**Crystals of two elements and their densities**

Below are 7 crystals of two elements with their densities. The values come from calculations with revPBE, run in the unnamed code. The column for mean atomic mass follows directly from each formula.

| crystal | structure | density (g/cm³) | mean atomic mass (u) |
|---|---|---|---|
| HfC | rock salt | 12.41 | 95.25 |
| TaN | rock salt | 14.86 | 97.48 |
| TiC | rock salt | 4.82 | 29.94 |
| BeTe | zinc blende | 4.89 | 68.31 |
| ZrC | rock salt | 6.49 | 51.62 |
| InAs | rock salt | 6.48 | 94.87 |
| ScAs | rock salt | 4.73 | 59.94 |

The density is highest for TaN (14.86 g/cm³) and lowest for ScAs (4.73 g/cm³). Crystals with a higher mean atomic mass mostly have a higher density. BeTe is an exception. Its mean atomic mass is higher than that of ZrC (68.31 u against 51.62 u). But its density is lower: 4.89 g/cm³ against 6.49 g/cm³. Why is BeTe less dense than ZrC although its atoms are heavier? Its atoms take more room: 23.21 Å³ against 13.20 Å³. Density is mean atomic mass over volume per atom, so this decides it. For HfC, the mean atomic mass is 95.25 u and the density is 12.41 g/cm³. For InAs, they are 94.87 u and 6.48 g/cm³. So the mean atomic mass matches closely, but the density clearly differs. Consider TiC 4.82 g/cm³, ZrC 6.49 g/cm³, HfC 12.41 g/cm³. One element goes down a group from each crystal to the next. The density rises every time.